**Computed Poisson's ratio and Debye temperature for a set of crystals of two elements**

In what follows, 10 crystals of two elements are compared by their Poisson's ratio and Debye temperature, all calculated with r2SCAN in GPAW.

```
crystal  structure  Poisson's ratio  elastic Debye temperature (K)
Si3Ge5        Amm2             0.24                          392.5
ScCo     CsCl type             0.27                          465.0
AlPt         P2_13             0.32                          348.2
NbPt          Pmma             0.31                          355.6
AlNi     CsCl type             0.30                          539.2
MoB3          R-3m             0.17                          987.6
NbAs2         C2/m             0.21                          454.0
LiPd7        Fm-3m             0.36                          291.2
AuPt          R-3m             0.40                          202.9
SiGe          P3m1             0.21                          473.4
```

As a rule, the Poisson's ratio tends to be lower where the Debye temperature is higher. One exception is AlNi: its Debye temperature is higher than that of NbAs2 (539.2 K against 454.0 K), yet its Poisson's ratio, 0.30, is higher than that of NbAs2, 0.21. The 3 crystals that contain platinum have a mean Poisson's ratio of 0.34, the others one of 0.25. With 0.40, AuPt has the highest Poisson's ratio in the table, and MoB3 has the lowest, at 0.17.